# Calculated longitudinal speed of sound, Young's modulus and density of crystals that contain molybdenum

This table contains calculated values of longitudinal speed of sound, Young's modulus and density for 19 crystals that contain molybdenum. All calculations were done in UPET 0.3.1 using PET-OMat-S.

```
crystal            longitudinal speed of sound (km/s)  Young's modulus (GPa)  density (g/cm³)
Zr3V2MoSi3 (Amm2)                                6.53                    206             6.16
CrMoSb4 (P2)                                     3.68                     87             7.53
Pt2WMo5 (P-4m2)                                  5.05                    209            13.92
Ta2WMo2 (Fmmm)                                   4.82                    215            14.60
Co3Mo3Si2Sn2 (Pm)                                5.30                    151             8.12
NbWMo2 (P2/m)                                    5.61                    256            11.84
TiMoGe (P-62m)                                   5.80                    169             7.53
VMo7C4 (P3m1)                                    7.02                    338             8.61
Ti3Ru2Mo (P4/mmm)                                6.00                    195             8.14
NbMoSi2 (R-3m)                                   5.58                    109             6.22
MnMoH (P3m1)                                     5.70                    178             8.75
TiTaAl9Mo (Fmm2)                                 6.98                    218             5.03
Al2Mo (P6/mmm)                                   6.68                    185             5.46
CrW2MoN4 (P3m1)                                  6.71                    450            12.08
TiVIrMo (F-43m)                                  5.76                    272            10.98
W3MoN4 (P-6m2)                                   6.14                    354            14.16
W5Mo3N8 (Cm)                                     6.63                    482            13.37
Cr2WMoN4 (Fmm2)                                  7.30                    378             9.87
TiTa8NbMo2 (P-1)                                 4.21                    128            13.89
```

- For most crystals in the table, a higher longitudinal speed of sound corresponds to a higher Young's modulus.
- This does not hold for TiMoGe and Ta2WMo2: TiMoGe has the higher longitudinal speed of sound of the two, 5.80 km/s compared with 4.82 km/s, while its Young's modulus of 169 GPa is lower than the 215 GPa of Ta2WMo2.
- The highest Young's modulus in the table is that of W5Mo3N8, 482 GPa, and the lowest is that of CrMoSb4, 87 GPa.